### Calculated Fermi velocity and density of states near the Fermi level of crystals of two elements

We calculated the Fermi velocity and density of states near the Fermi level of 9 crystals of two elements with PBEsol, using PySCF 2.15.1, and collect the results in the table below. The structures entering the calculations were taken from an earlier relaxation with r2SCAN. The mean atomic mass listed in the table is not a calculated quantity but follows directly from the chemical formula.

```
crystal  structure  mean Fermi velocity (×10⁵ m/s)  mean atomic mass (u)  DOS within 0.2 eV of the Fermi level (states/eV per atom)
WMo3          P2/m                           7.108                117.92                                                        0.6
MoN        WC type                           6.420                 54.98                                                        0.5
CaSi2     fluorite                           5.787                 32.08                                                        0.4
LuSi          Cmcm                           5.099                101.53                                                        0.5
HfAl          Cmcm                           4.709                102.74                                                        0.6
MnGa2       P4/mmm                           4.686                 64.79                                                        0.5
SiSn          R-3m                           4.488                 73.40                                                        0.2
WN        wurtzite                           3.951                 98.92                                                        0.7
PtRu       WC type                           3.611                148.07                                                        1.4
```

In general, the density of states near the Fermi level increases with the mean atomic mass, so that a higher mean atomic mass mostly goes along with a higher density of states near the Fermi level. For SiSn and MoN the trend is reversed: SiSn has the higher mean atomic mass of the two (73.40 u against 54.98 u), while its density of states near the Fermi level is lower (0.2 states/eV per atom against 0.5 states/eV per atom). Of all entries, the density of states near the Fermi level is highest for PtRu, at 1.4 states/eV per atom, and lowest for SiSn, at 0.2 states/eV per atom. Averaged over the 3 crystals that contain silicon, the density of states near the Fermi level is 0.4 states/eV per atom, against 0.7 states/eV per atom for the others.